Each row of the table belongs to one of 8 crystals of space group Pm and shows its effective electron mass and band gap, as GPAW calculates them with LDA.

| crystal | electron mass (mₑ) | band gap (eV) |
|---|---|---|
| Pb4ICl7 | 0.6 | 2.913 |
| TaSbO5 | 0.5 | 1.448 |
| KNaH4N2 | 0.4 | 1.945 |
| Ge2SiN4 | 0.4 | 3.177 |
| SiGe5N8 | 0.3 | 2.646 |
| Hg4ICl7 | 0.3 | 0.568 |
| Zn5Hg3S8 | 0.1 | 0.709 |
| Cd8Se7S | 0.1 | 0.476 |

In most cases, a crystal with a larger band gap also shows a larger effective electron mass. SiGe5N8 runs against this tendency: its band gap is larger than that of TaSbO5 (2.646 eV against 1.448 eV), yet its effective electron mass is smaller (0.3 mₑ against 0.5 mₑ). If we average over the 3 crystals that contain nitrogen, we obtain a band gap of 2.589 eV. The remaining crystals give 1.223 eV.